### Computed effective electron mass, bulk modulus and Debye temperature of selected crystals that contain strontium

For 19 crystals that contain strontium, the effective electron mass, bulk modulus and Debye temperature given below were obtained from PBEsol calculations performed in the unnamed plane-wave code.

```
crystal                    electron mass (mₑ)  bulk modulus (GPa)  elastic Debye temperature (K)
Sr2NbBiO6 (Amm2)                         1.68               40.06                            189
Sr3TaAl3Si2O14 (P321)                    0.93              103.35                            480
SrCaH4 (Pmn2_1)                          0.89               44.29                            448
BaSrPbF6 (P3m1)                          0.71               69.05                            277
BaSr5O6 (P-62m)                          0.69               86.41                            365
Sr3Zr2TiO9 (Cmmm)                        0.64              164.01                            525
BaSrHfTiO6 (Pmm2)                        0.63              152.43                            509
SrZrAl2O6 (P4/mmm)                       0.59              205.35                            779
SrZnF4 (Cmc2_1)                          0.53               70.51                            335
SrHfO3 (cubic perovskite)                0.46              171.29                            508
BaSrHf2O6 (P4/mmm)                       0.46              170.02                            491
Sr3Si2P4 (C2/c)                          0.39               51.80                            361
Sr2Sb2S3O2 (C2/m)                        0.36               49.22                            282
Ba2Na3SrP3 (Amm2)                        0.34               37.68                            294
Sr4Te3S (Pm-3m)                          0.34               38.43                            230
Sr2CaGa3Ge3H3 (R3)                       0.26               53.53                            367
Sr2SiGeO6 (Fm-3m)                        0.24              199.34                            737
BaSr3Sb2O (I4mm)                         0.17               40.44                            238
BaSrCd4P4 (C2/m)                         0.09               59.28                            291
```

The data show a tendency for the Debye temperature to be higher in crystals whose bulk modulus is higher. BaSrPbF6 and SrCaH4 run counter to this trend. The bulk modulus is 69.05 GPa for BaSrPbF6 and 44.29 GPa for SrCaH4, whereas the Debye temperature is 277 K and 448 K, so that the Debye temperature of BaSrPbF6 is lower despite its higher bulk modulus.

Likewise, SrZnF4 has a higher bulk modulus than Sr2CaGa3Ge3H3 (70.51 GPa and 53.53 GPa, respectively), while the Debye temperature of SrZnF4 (335 K) is lower than that of Sr2CaGa3Ge3H3 (367 K). SrZrAl2O6 has the highest Debye temperature in the table (779 K), and Sr2NbBiO6 the lowest Debye temperature (189 K).